Densities of states near the Fermi level of crystals of four elements

For 18 crystals of four elements, the densities of states near the Fermi level given below were obtained from TPSS calculations carried out in VASP 6.6.1. The calculations were performed on structures relaxed beforehand with PBEsol. Unlike the other columns, the mean atomic mass is determined by the formula alone and was not calculated.

```
crystal              mean atomic mass (u)  DOS within 0.2 eV of the Fermi level (states/eV per atom)
PtSnTe2S2 (P2/m)                      106                                                       0.22
Ta3GeSnC3 (R3m)                        96                                                       0.51
NiPd2PtGe4 (Pm)                        95                                                       0.31
Pd3Pt2Si3Ge2 (P3m1)                    94                                                       0.38
CoPtSiGe (Pmn2_1)                      89                                                       0.20
W2MoSi4Ge2 (Cm)                        80                                                       0.11
Sr3Zr3Sn2C2 (P-4m2)                    80                                                       0.55
Zr2HfC2N (P3m1)                        66                                                       0.17
Zr2HfTiSi4 (Pmm2)                      65                                                       0.40
RhWS2O2 (Cmmm)                         64                                                       0.50
Li4InAgSn2 (R-3m)                      61                                                       0.32
Co2Pd2RuSi5 (P4mm)                     57                                                       0.51
HfV2CN2 (P3m1)                         53                                                       0.58
HfTi2C2N (P-3m1)                       52                                                       0.24
CaFe2AsP (I4mm)                        52                                                       0.44
InBPN (Cm)                             43                                                       0.17
KYCu2O4 (Amm2)                         40                                                       0.26
ZnSiB2C (Pmn2_1)                       25                                                       0.11
```

Within this set, the mean atomic mass gives no useful indication of the density of states near the Fermi level.